The table lists the band gap and ionisation energy of 11 films with (11-20) faces, calculated with HSE06 in the unnamed plane-wave code. Structures: relaxed with PBEsol before these calculations.

```
crystal             crystal structure    film  band gap (eV)  ionisation energy (eV)
GaIn3AsN3(11-20)                 P3m1   3.6 Å           2.24                     5.9
GaSb(11-20)                  wurtzite  10.8 Å           1.36                     5.0
CdPbSeS(11-20)                    R3m   6.3 Å           2.36                     5.8
HfTiCo2Sb2(11-20)                 R3m   6.3 Å           0.52                     4.3
Cd2H2BrClO2(11-20)               P3m1   7.4 Å           4.22                     7.9
SrCdSnH2(11-20)                  P3m1   7.1 Å           1.08                     4.6
Hg2TeSe(11-20)                   P3m1  11.2 Å           1.12                     5.5
ZnHgSeS(11-20)                   P3m1   6.1 Å           2.51                     6.3
Mg2ZnO3(11-20)                  P-3m1   9.0 Å           2.94                     5.6
LiCuBrCl(11-20)                  P3m1  15.5 Å           3.59                     6.2
Y2ScGaN4(11-20)                   R3m   8.2 Å           1.60                     3.5
```

The band gap is largest for Cd2H2BrClO2(11-20), at 4.22 eV, and smallest for HfTiCo2Sb2(11-20), at 0.52 eV. Where the band gap is larger, the ionisation energy tends to be higher too. Compare Mg2ZnO3(11-20) and GaIn3AsN3(11-20): the band gap is 2.94 eV against 2.24 eV, so larger for Mg2ZnO3(11-20), but the ionisation energy of Mg2ZnO3(11-20), 5.6 eV, is lower than the 5.9 eV of GaIn3AsN3(11-20).